# Calculated distance to the site's neighbours and change in volume per atom of point defects in crystals that contain cobalt

This table covers 13 point defects in crystals that contain cobalt. For each crystal it gives the distance to the site's neighbours and change in volume per atom. The values come from calculations with SevenNet-0 in SevenNet 0.13.0.

| crystal | crystal structure | defect | mean distance to neighbours (Å) | change in volume (%) |
|---|---|---|---|---|
| CoCu3 | Cmcm | 16.7% Au | 2.656 | 7.375 |
| BeCo | CsCl type | Al-doped, cell of 32 atoms | 2.358 | 2.419 |
| Al4Co3Rh | Im-3m | In-doped, cell of 32 atoms | 2.613 | 2.077 |
| CoCu5 | P-3m1 | 5% Pd | 2.583 | 1.584 |
| Fe3CoNi2 | P3m1 | 8.33% Pt | 2.635 | 1.502 |
| AlCo | CsCl type | Ir-doped, cell of 32 atoms | 2.534 | 1.420 |
| ThCo2Si2 | I4/mmm | Ga-doped, cell of 25 atoms | 2.462 | 0.973 |
| Al4Co | R-3m | 25% Mn | 2.537 | 0.690 |
| ScCo2Sn | Heusler | Ta-doped, cell of 32 atoms | 2.550 | 0.369 |
| GaCo | CsCl type | Cu-doped, cell of 32 atoms | 2.519 | -0.576 |
| Co2NiPt | Pmmm | 25% Zn | 2.590 | -1.126 |
| CoNiPt | P3m1 | Cu-doped, cell of 27 atoms | 2.624 | -1.204 |
| InCo3SnS2 | R-3m | Al-doped, cell of 28 atoms | 2.611 | -1.421 |

Sort the crystals by change in volume per atom. The distance to the site's neighbours then follows no clear trend. No crystal in the table has a change in volume per atom above that of CoCu3 with 16.7% Au, which is 7.375 %. No crystal has one below that of Al-doped InCo3SnS2, which is -1.421 %.